### Elastic constant C33 and elastic constant C12 for a set of crystals of space group P4/mmm

Table entries give the elastic constant C33 and elastic constant C12 for 10 crystals of space group P4/mmm. These values come from rev-vdW-DF2 calculations carried out in CP2K.

```
crystal       C33 (GPa)  C12 (GPa)
HfTiN2           605.73      203.5
TiMoN2           604.20      332.7
Ag3Au            136.62       72.0
Sn2TeS           116.64       45.6
Sn2TeSe          115.69       45.5
Sn2Pb2TeSe2S     115.32       49.2
Pb2TeSe          111.67       44.9
K3BaSe2Cl         56.27        6.9
K3BaSe2Br         54.05        6.8
K3BaSe2I          50.81        6.6
```

The elastic constant C12 ranges from 6.6 GPa for K3BaSe2I to 332.7 GPa for TiMoN2. Where the elastic constant C33 is higher, the elastic constant C12 is mostly higher too. The tendency does not hold for HfTiN2 and TiMoN2. Of the two, HfTiN2 has the higher elastic constant C33, at 605.73 GPa compared with 604.20 GPa. Its elastic constant C12, however, is lower: 203.5 GPa compared with 332.7 GPa.